# Lattice parameter b, lattice parameter c and electron mean free path at 300 K in a set of crystals of space group C222 that contain germanium

For 11 crystals of space group C222 that contain germanium, the lattice parameter b, lattice parameter c and electron mean free path at 300 K given below were calculated with r2SCAN using the unnamed plane-wave code. The formula alone fixes the mean atomic mass, so this column is not a calculated result.

| crystal | b (Å) | c (Å) | mean atomic mass (u) | electron mean free path at 300 K (nm) |
|---|---|---|---|---|
| Zr2TaGe6 | 8.836 | 6.96 | 88.8 | 9.7 |
| TaNb2Ge6 | 8.622 | 6.76 | 89.2 | 4.2 |
| Ti2NbGe6 | 8.538 | 6.78 | 69.4 | 9.7 |
| Ti2TaGe6 | 8.525 | 6.78 | 79.2 | 10.3 |
| Ti2VGe6 | 8.455 | 6.70 | 64.7 | 8.7 |
| TaW2Ge6 | 8.422 | 6.71 | 109.4 | 4.2 |
| TaV2Ge6 | 8.377 | 6.62 | 79.8 | 3.3 |
| Ti2NbSi4Ge2 | 8.324 | 6.63 | 49.6 | 12.8 |
| Ti2TaSi4Ge2 | 8.312 | 6.62 | 59.4 | 13.6 |
| Ti2MoSi4Ge2 | 8.267 | 6.55 | 49.9 | 12.5 |
| Ti2VSi4Ge2 | 8.223 | 6.54 | 44.9 | 12.2 |

Crystals with a higher mean atomic mass mostly have a shorter electron mean free path at 300 K. The tendency does not hold for Ti2TaSi4Ge2 and Ti2VSi4Ge2. Although Ti2TaSi4Ge2 has the higher mean atomic mass, 59.4 u compared with 44.9 u, its electron mean free path at 300 K of 13.6 nm is longer than the 12.2 nm of Ti2VSi4Ge2. The mean atomic mass is 88.8 u for Zr2TaGe6 and 89.2 u for TaNb2Ge6, nearly the same. The electron mean free path at 300 K, however, is 9.7 nm for Zr2TaGe6 and 4.2 nm for TaNb2Ge6.